**Calculated density and mean nearest-neighbour distance of crystals of space group P4/mmm that contain nitrogen**

For 10 crystals of space group P4/mmm that contain nitrogen, the density and mean nearest-neighbour distance were computed with r2SCAN+D3(BJ)-ATM using the unnamed plane-wave code, and the results are given in the table. Unlike the other columns, the mean atomic mass is derived from the formula rather than from the calculations.

| crystal | density (g/cm³) | mean atomic mass (u) | mean nearest-neighbour distance (Å) |
|---|---|---|---|
| ScAlN2 | 4.18 | 24.99 | 2.148 |
| Sc3InN4 | 5.46 | 38.21 | 2.233 |
| Ti3NbN4 | 6.22 | 36.57 | 2.104 |
| ScInN2 | 6.52 | 46.95 | 2.280 |
| NbV3N4 | 6.81 | 37.72 | 2.026 |
| Zr2AsN | 6.89 | 67.84 | 2.536 |
| Zr2CN | 6.94 | 52.12 | 2.317 |
| ZrNbCN | 7.46 | 52.54 | 2.246 |
| Zr3NbN4 | 7.52 | 52.83 | 2.241 |
| NbMo3N4 | 8.89 | 54.60 | 2.152 |

The highest density belongs to NbMo3N4 (8.89 g/cm³), the lowest to ScAlN2 (4.18 g/cm³). As a rule, though with some exceptions, the density is higher for crystals whose mean atomic mass is higher. Against this tendency, the density of Zr2AsN is lower than that of ZrNbCN, 6.89 g/cm³ as opposed to 7.46 g/cm³, even though Zr2AsN has the higher mean atomic mass of the two (67.84 u as opposed to 52.54 u). Despite heavier atoms, Zr2AsN is less dense than ZrNbCN. Its volume per atom of 16.3 Å³, compared with 11.7 Å³ for ZrNbCN, accounts for this, since density is mean atomic mass over volume per atom. For the 3 crystals that contain scandium, the mean density comes to 5.39 g/cm³, whereas the other crystals average 7.25 g/cm³.